For 11 crystals of space group Pa-3, I computed the band gap, mean nearest-neighbour distance and density with VASP at the AM05 level, and the results are collected in the following table.

\begin{tabular}{lrrr}
\hline
crystal & band gap (eV) & mean nearest-neighbour distance (Å) & density (g/cm³) \\
\hline
TaTe2 & 0.00 & 2.78 & 9.303 \\
WTe2 & 0.00 & 2.71 & 10.156 \\
ReTe2 & 0.00 & 2.66 & 10.848 \\
MoTe2 & 0.00 & 2.75 & 7.932 \\
SnS2O6 & 2.15 & 1.61 & 3.550 \\
SnTe2O6 & 3.40 & 1.91 & 4.972 \\
MgO2 & 3.94 & 1.68 & 3.281 \\
NbTe2 & 0.00 & 2.79 & 7.392 \\
SnSe2O6 & 2.78 & 1.76 & 4.315 \\
SiO2 & 4.45 & 1.82 & 4.522 \\
GeN2 & 2.26 & 1.63 & 6.423 \\
\hline
\end{tabular}

Where one crystal has a higher density than another, its mean nearest-neighbour distance is in most cases larger too. Compared with NbTe2, ReTe2 has a higher density, 10.848 g/cm³ against 7.392 g/cm³. Its mean nearest-neighbour distance, however, is smaller: 2.66 Å for ReTe2 and 2.79 Å for NbTe2. The mean nearest-neighbour distance increases steadily along SnS2O6 1.61 Å, SnSe2O6 1.76 Å, SnTe2O6 1.91 Å, where only one element changes, descending one group. The mean nearest-neighbour distance is largest for NbTe2 and smallest for SnS2O6, with values of 2.79 Å and 1.61 Å.